Listed here are 17 films that contain silver together with their mean nearest-neighbour distance and surface energy, which were computed with PET-OMAD-S using UPET 0.3.1.

| crystal | crystal structure | film | mean nearest-neighbour distance (Å) | surface energy (J/m²) |
|---|---|---|---|---|
| BaAgBi(11-20) | P6_3/mmc | 7.4 Å | 3.006 | 0.65 |
| Na2AgSn(10-10) | P6_3/mmc | 4.2 Å | 2.926 | 0.54 |
| TaAgS3(110) | Cmcm | 9.7 Å | 2.428 | 0.95 |
| Ag2Au3(001) | Immm | 7.2 Å | 2.790 | 1.21 |
| ZnAg3(111) | Cu3Au type | 4.6 Å | 2.786 | 0.96 |
| TiAl2Ag(110) | P4/mmm | 6.1 Å | 2.755 | 1.52 |
| BaAgAs(11-20) | P6_3/mmc | 9.1 Å | 2.785 | 0.72 |
| Mg4CdAg5(110) | P4/mmm | 7.1 Å | 2.802 | 0.87 |
| AlAg3(100) | I4/mmm | 4.0 Å | 2.724 | 1.19 |
| AgP2(001) | P2_1/c | 14.2 Å | 2.261 | 1.07 |
| BaAgO2(001) | Cmcm | 6.6 Å | 2.167 | 0.72 |
| Al3Ag(111) | Cu3Au type | 11.6 Å | 2.833 | 0.76 |
| AgCl(110) | rock salt | 9.6 Å | 2.654 | 0.40 |
| InAg(11-20) | P3m1 | 7.8 Å | 2.780 | 0.57 |
| MgAg2(001) | Cmcm | 9.5 Å | 2.829 | 0.91 |
| InCuAg2(11-20) | P3m1 | 4.5 Å | 2.608 | 0.92 |
| MgAlAg2(110) | Heusler | 4.6 Å | 2.728 | 0.85 |

Within this set, knowing the mean nearest-neighbour distance of a crystal says little about its surface energy. Although the mean nearest-neighbour distance of TiAl2Ag(110) (2.755 Å) is almost equal to that of MgAlAg2(110) (2.728 Å), their surface energies differ markedly, at 1.52 J/m² and 0.85 J/m². The mean nearest-neighbour distance ranges from 2.167 Å for BaAgO2(001) up to 3.006 Å for BaAgBi(11-20).